The table lists the net spin moment per atom and minimum optical phonon frequency of 10 crystals of four elements, which we calculate with HSE06 in the unnamed code.

| crystal | structure | net moment per atom (μB) | min. optical phonon at Γ (cm⁻¹) |
|---|---|---|---|
| MnCoPtGe | F-43m | 1.50 | 152.3 |
| MnCoIrGe | F-43m | 1.29 | 177.0 |
| HfNbV2N4 | P4/mmm | 0.50 | −708.9 |
| Sr2CaRuO6 | I4/m | 0.20 | −48.0 |
| MnCu2SiS4 | Pmn2_1 | 0.62 | 59.9 |
| Ca2ScRuO6 | Fm-3m | 0.30 | −219.3 |
| SrMnTeO6 | P312 | 0.33 | 123.9 |
| Ba2LaRuO6 | P-1 | 0.30 | 43.5 |
| La2TiInO6 | R-3 | 0.10 | 25.1 |
| MnCoAuGe | F-43m | 1.62 | 124.9 |

A higher minimum optical phonon frequency tends to go with a larger net spin moment per atom in this set. An exception is La2TiInO6, whose minimum optical phonon frequency of 25.1 cm⁻¹ is higher than that of HfNbV2N4 (−708.9 cm⁻¹), while its net spin moment per atom, 0.10 μB, is smaller than that of HfNbV2N4, 0.50 μB. The comparison of MnCoIrGe with MnCoAuGe gives a further exception. With 177.0 cm⁻¹ against 124.9 cm⁻¹, MnCoIrGe has the higher minimum optical phonon frequency, while its net spin moment per atom of 1.29 μB is smaller than the 1.62 μB of MnCoAuGe. In the table of phonon frequencies, a negative value represents an imaginary frequency. A structure with such a frequency is not stable in this form.